**Density and lattice parameter a in crystals of space group P4_2/nmc**

This table covers 8 crystals of space group P4_2/nmc. It gives their density and lattice parameter a, calculated with PBE. The program was CP2K. The mean atomic mass is taken directly from the formula.

<table>
<tr><th>crystal</th><th>density (g/cm³)</th><th>a (Å)</th><th>mean atomic mass (u)</th></tr>
<tr><td>TiO2</td><td>4.3</td><td>3.394</td><td>27</td></tr>
<tr><td>HfO2</td><td>10.6</td><td>3.569</td><td>70</td></tr>
<tr><td>SnO2</td><td>6.9</td><td>3.616</td><td>50</td></tr>
<tr><td>ZrO2</td><td>5.9</td><td>3.630</td><td>41</td></tr>
<tr><td>HfS2</td><td>6.6</td><td>4.365</td><td>81</td></tr>
<tr><td>ZrS2</td><td>4.1</td><td>4.423</td><td>52</td></tr>
<tr><td>HfSe2</td><td>7.8</td><td>4.611</td><td>112</td></tr>
<tr><td>ZrSe2</td><td>5.6</td><td>4.661</td><td>83</td></tr>
</table>

In most cases a larger lattice parameter a goes with a higher mean atomic mass. This is a tendency, not a law. Compare ZrO2 and HfO2. The lattice parameter a of ZrO2 is larger: 3.630 Å against 3.569 Å. But its mean atomic mass is lower: 41 u against 70 u. The lattice parameter a increases step by step in HfO2 3.569 Å, HfS2 4.365 Å, HfSe2 4.611 Å. Only one element changes, down the group.